**Density, Young's modulus, bulk modulus and maximum zone-centre phonon frequency without LO shift for crystals of two elements**

The table below lists the density, Young's modulus, bulk modulus and maximum zone-centre phonon frequency without LO shift of 16 crystals of two elements. All values were calculated with LDA in VASP.

| crystal | structure | density (g/cm³) | Young's modulus (GPa) | bulk modulus (GPa) | max. phonon at Γ, no LO shift (cm⁻¹) |
|---|---|---|---|---|---|
| InPt3 | Cu3Au type | 18.538 | 215 | 245.30 | 191.4 |
| SiGe | R-3m | 4.005 | 143 | 84.80 | 471.2 |
| KH | rock salt | 1.626 | 30 | 17.59 | 521.5 |
| SnO2 | P4_2/mnm | 6.993 | 240 | 207.90 | 755.0 |
| MgO | rock salt | 3.714 | 326 | 175.28 | 415.5 |
| SiO2 | P4_12_12 | 2.359 | 48 | 9.49 | 1188.0 |
| ZnO | rock salt | 7.166 | 202 | 207.61 | 249.5 |
| SiSn | Pmma | 4.661 | 88 | 62.68 | 409.0 |
| Li3Cd | Fm-3m | 3.343 | 28 | 28.25 | 368.4 |
| MgSc | CsCl type | 2.648 | 76 | 55.72 | 272.1 |
| AlH3 | R-3c | 1.602 | 108 | 42.21 | 1944.5 |
| LiCl | rock salt | 2.288 | 67 | 41.03 | 231.7 |
| Ti3Al | Fm-3m | 4.526 | 56 | 124.04 | 320.8 |
| Mg2Ni | I4/mcm | 3.692 | 88 | 72.05 | 300.9 |
| RbC8 | P6/mmm | 2.596 | 183 | 115.18 | 1406.5 |
| WO3 | P4/nmm | 7.034 | 272 | 210.34 | 1055.1 |

There is a tendency here: a higher Young's modulus usually goes along with a higher bulk modulus. AlH3 and Ti3Al go against this. With 108 GPa, AlH3 has the higher Young's modulus (for Ti3Al it is 56 GPa), but the bulk modulus of AlH3, 42.21 GPa, is lower than that of Ti3Al, 124.04 GPa.

MgO and InPt3 are another exception: MgO has the higher Young's modulus (326 GPa against 215 GPa), yet its bulk modulus is lower than that of InPt3 (175.28 GPa against 245.30 GPa). Of all the crystals in the table, MgO has the highest Young's modulus, 326 GPa, and Li3Cd has the lowest, 28 GPa.

Expect the LDA densities to be slightly too high, because the volumes usually come out slightly smaller than measured.